Computed mean nearest-neighbour distance, minimum direct gap and effective electron mass for crystals of three elements

The table below lists the mean nearest-neighbour distance, minimum direct gap and effective electron mass of 9 crystals of three elements, all calculated with PBE in GPAW 26.7.0.

```
crystal   structure  mean nearest-neighbour distance (Å)  minimum direct gap (eV)  electron mass (mₑ)
ZnIn2S4      spinel                               2.4700                      1.2                0.11
AlGaS3          R3c                               2.4080                      1.5                0.15
Ga2CdS4         I-4                               2.3592                      2.1                0.21
ZnHg2Te3         C2                               2.7101                      0.9                0.24
GaBAs2        P-4m2                               2.2391                      0.6                0.25
HfGe3O8        C2/m                               1.9354                      1.6                0.27
AgBS2         I-42d                               2.1092                      2.2                0.38
AlB3N4        P-4m2                               1.6319                      3.5                0.48
ScCuSe2       I-42d                               2.4959                      1.3                1.21
```

The largest mean nearest-neighbour distance in the table belongs to ZnHg2Te3 (2.7101 Å), the smallest to AlB3N4 (1.6319 Å). There is a general tendency in the table for the minimum direct gap to be smaller when the mean nearest-neighbour distance is larger. An exception is found in ScCuSe2 and GaBAs2, where the crystal with the larger mean nearest-neighbour distance, ScCuSe2 (2.4959 Å against 2.2391 Å), has the larger minimum direct gap, 1.3 eV against 0.6 eV.